## Transverse speed of sound and shear modulus for a set of crystals of space group Pmm2

For 15 crystals of space group Pmm2, the table gives transverse speed of sound and shear modulus as calculated with MACE-MPA-0 in MACE.

```
crystal      transverse speed of sound (km/s)  shear modulus (GPa)
ZnHgSeS                                 1.707                 18.1
Zn3CdTe2SeS                             1.968                 19.9
GaIn3As3N                               1.998                 22.4
Ga3InSb4                                2.082                 23.3
Pd2SiGe                                 2.184                 41.5
TiNbPb2O6                               2.200                 38.2
NiCu2Ir                                 2.284                 65.8
TiTaSi2                                 2.449                 46.8
AlNiCuRh                                2.663                 58.6
ScCuSeO                                 2.842                 42.0
MnCoNiPd                                2.878                 74.3
Fe2Co3Ni2Pd                             3.098                 85.5
Co11Rh                                  3.194                 94.2
Al3B3AsP5                               3.731                 40.8
Zr3HfC2N2                               4.548                172.6
```

As a rule, where the transverse speed of sound is higher, the shear modulus is higher too. Against this tendency, Al3B3AsP5 has a higher transverse speed of sound than NiCu2Ir (3.731 km/s against 2.284 km/s) and yet a lower shear modulus (40.8 GPa against 65.8 GPa). Of all entries, Zr3HfC2N2 has the highest transverse speed of sound (4.548 km/s) and ZnHgSeS the lowest (1.707 km/s).